Calculated surface energy, work function and mean nearest-neighbour distance of films with (110) faces

The table below gives calculated values of the surface energy, work function and mean nearest-neighbour distance for 10 films with (110) faces. All calculations used PBEsol as implemented in Quantum ESPRESSO.

| crystal | crystal structure | film | surface energy (J/m²) | work function (eV) | mean nearest-neighbour distance (Å) |
|---|---|---|---|---|---|
| Fe2RuPb(110) | Heusler | 8.7 Å | 0.9 | 4.383 | 2.5132 |
| InN(110) | rock salt | 11.5 Å | 1.7 | 4.503 | 2.2709 |
| CsK(110) | P4/mmm | 12.2 Å | 0.1 | 2.250 | 4.7694 |
| FePt(110) | P4/mmm | 7.6 Å | 2.6 | 5.080 | 2.6147 |
| Al2CoNi(110) | P4/mmm | 8.0 Å | 2.1 | 4.909 | 2.4162 |
| NiIrSi2(110) | Pmm2 | 6.7 Å | 1.4 | 4.911 | 2.3234 |
| Cu(110) | fcc | 10.1 Å | 1.9 | 4.586 | 2.4733 |
| HgRu2Si(110) | P4/mmm | 6.2 Å | 1.7 | 4.823 | 2.5324 |
| IrSn2(110) | fluorite | 11.2 Å | 1.1 | 4.611 | 2.7038 |
| Ca(110) | fcc | 5.8 Å | 0.6 | 2.840 | 3.7272 |

With few exceptions, the work function is larger where the surface energy is higher. Exceptions do occur. Cu(110) has a higher surface energy than NiIrSi2(110) (1.9 J/m² against 1.4 J/m²), yet its work function is smaller (4.586 eV against 4.911 eV). Among the crystals listed, the largest work function is found for FePt(110), at 5.080 eV, while CsK(110) has the smallest, at 2.250 eV.